**Volume per atom and Young's modulus of crystals that contain tungsten**

We calculated the volume per atom and Young's modulus of 13 crystals that contain tungsten at the PET-MAD-S 1.6 level with UPET. The values are listed in the table below. The mean atomic mass listed in the table is not a calculated quantity but follows directly from the chemical formula.

```
crystal       structure  volume per atom (Å³)  mean atomic mass (u)  Young's modulus (GPa)
Ta2W2C3N           Fmm2                 10.84                 97.45                    449
VW3CN3             P3m1                  9.89                 82.06                    417
HfWN2               P-6                 11.55                 97.59                    403
ZrWMoN3          Cmc2_1                 10.82                 68.84                    379
VW3Si6Ge2            Cm                 13.56                 76.35                    375
NbW2MoSi6Ge2         Pm                 14.00                 72.53                    363
TaWSi4             C2/m                 13.82                 79.52                    349
TaNbW2Si6Ge2         Pc                 14.29                 79.61                    342
Ta2NbWO6             Cm                 11.30                 73.46                    276
NbW2Mo2            Fmmm                 16.30                130.50                    242
HfWO4              P2_1                 10.86                 71.05                    230
ScHfW2Mo2          Imm2                 18.20                130.50                    210
Ta2VW3             Cmmm                 16.17                160.73                    210
```

Taking the 4 entries that contain nitrogen separately, we obtain a mean Young's modulus of 412 GPa, against 289 GPa for the rest of the table. On the whole, the volume per atom tends to be smaller where the Young's modulus is higher. NbW2MoSi6Ge2 and HfWO4 provide a counterexample. The Young's modulus of NbW2MoSi6Ge2 is higher (363 GPa against 230 GPa), but the volume per atom of NbW2MoSi6Ge2 is larger (14.00 Å³ against 10.86 Å³).